Shear modulus, formation energy, bulk modulus and mean nearest-neighbour distance for a set of crystals that contain vanadium

For each of 8 crystals that contain vanadium, the table shows the shear modulus, formation energy, bulk modulus and mean nearest-neighbour distance. These figures were computed with PBEsol, using the unnamed plane-wave code.

```
crystal     structure  shear modulus (GPa)  formation energy (eV/atom)  bulk modulus (GPa)  mean nearest-neighbour distance (Å)
TaNb2VC4        I-4m2                  215                      -0.580                 324                                 2.17
ZrVN2           P-3m1                  166                      -1.235                 267                                 2.14
V6GeSn           Pm-3                   48                      -0.237                 187                                 2.37
V2Ga           I4/mmm                   92                      -0.231                 173                                 2.55
V4Fe4Bi3As      P-43m                   23                       0.029                 166                                 2.46
TaNbV2O10          P1                   47                      -2.532                 142                                 1.77
Sr3VO4          Pm-3m                   66                      -2.298                 107                                 2.47
KV2O5            Pmmn                   29                      -2.417                  43                                 1.85
```

There is a broad trend in the table. A higher formation energy tends to go with a larger mean nearest-neighbour distance, though not in every case. TaNb2VC4 and Sr3VO4 go against this. Although TaNb2VC4 has the higher formation energy of the two (-0.580 eV/atom and -2.298 eV/atom), its mean nearest-neighbour distance of 2.17 Å is smaller than the 2.47 Å of Sr3VO4. The 3 crystals that contain oxygen have a mean formation energy of -2.416 eV/atom. For the others, the mean is -0.451 eV/atom.

Such calculations leave open whether every one of these crystals can be made. Some of them exist only on paper.